Data for crystals of three elements: densities of states near the Fermi level

I used VASP with revTPSS to calculate the densities of states near the Fermi level of 19 crystals of three elements. The table collects the results. All calculations start from structures that I relaxed earlier with r2SCAN. The mean atomic mass is listed for reference and follows from the formula alone.

| crystal | DOS within 0.2 eV of the Fermi level (states/eV per atom) | mean atomic mass (u) |
|---|---|---|
| Cd2AsCl (P-6m2) | 0.259 | 83.8 |
| SrZn2Sb2 (P-3m1) | 0.034 | 92.4 |
| Ti4Al3Ga (Cmmm) | 0.840 | 42.8 |
| Al3Cu4Ru3 (Pm) | 0.527 | 63.8 |
| HfReSi (P-62m) | 0.263 | 130.9 |
| Hf3BN2 (Immm) | 0.229 | 95.7 |
| BaPdSe3 (P6_3/mmc) | 0.274 | 96.1 |
| HfIrSi (P-62m) | 0.452 | 132.9 |
| TiVN2 (R-3m) | 0.566 | 31.7 |
| Hf3AlN2 (Immm) | 0.292 | 98.4 |
| Al3Cu2Ru (Fmm2) | 0.440 | 51.5 |
| Hg2TeS (P4/mmm) | 0.498 | 140.2 |
| CoPtH6 (R-3) | 0.080 | 32.5 |
| Hf3Ti3N4 (R32) | 0.406 | 73.5 |
| Al2CoNi (P2_1) | 0.757 | 42.9 |
| GaCu6Bi (Pmm2) | 0.288 | 82.5 |
| Al4CuRu (C2/m) | 0.218 | 45.4 |
| NbCrO4 (I-4m2) | 0.073 | 34.8 |
| MoSbP (Cmc2_1) | 0.216 | 82.9 |

Knowing the density of states near the Fermi level of a crystal in this table tells little about its mean atomic mass. Of the crystals listed, Ti4Al3Ga has the highest density of states near the Fermi level (0.840 states/eV per atom) and SrZn2Sb2 the lowest density of states near the Fermi level (0.034 states/eV per atom). The 3 crystals that contain titanium have a mean density of states near the Fermi level of 0.604 states/eV per atom, the others one of 0.306 states/eV per atom.